Table of crystals that contain cadmium with their band gap and effective electron mass

For 6 crystals that contain cadmium, the table gives the band gap and effective electron mass that mTASK calculations in VASP yield. The crystal structures come from an earlier relaxation with r2SCAN. Unlike the other columns, the mean atomic mass comes from the formula alone, not from the calculations.

| crystal | structure | band gap (eV) | mean atomic mass (u) | electron mass (mₑ) |
|---|---|---|---|---|
| CdSnP2 | P-4m2 | 0.972 | 73 | 0.10 |
| ZnCd2O3 | Cmc2_1 | 1.209 | 56 | 0.18 |
| Cd3TeSeS | Imm2 | 2.040 | 96 | 0.16 |
| Ba2CdSe2F2 | P-4m2 | 3.542 | 83 | 0.42 |
| Sr2CdSe2F2 | P-4m2 | 3.765 | 69 | 0.42 |
| Ca2CdSe2F2 | P-4m2 | 3.793 | 56 | 0.41 |

The mean effective electron mass is 0.42 mₑ among the 3 crystals that contain fluorine, compared with 0.15 mₑ among the others. As a rule, the band gap is larger where the effective electron mass is larger. Compare Ba2CdSe2F2 with Ca2CdSe2F2: the effective electron mass is 0.42 mₑ for Ba2CdSe2F2 and 0.41 mₑ for Ca2CdSe2F2, while the band gap is 3.542 eV and 3.793 eV. So the crystal with the larger effective electron mass here has the smaller band gap.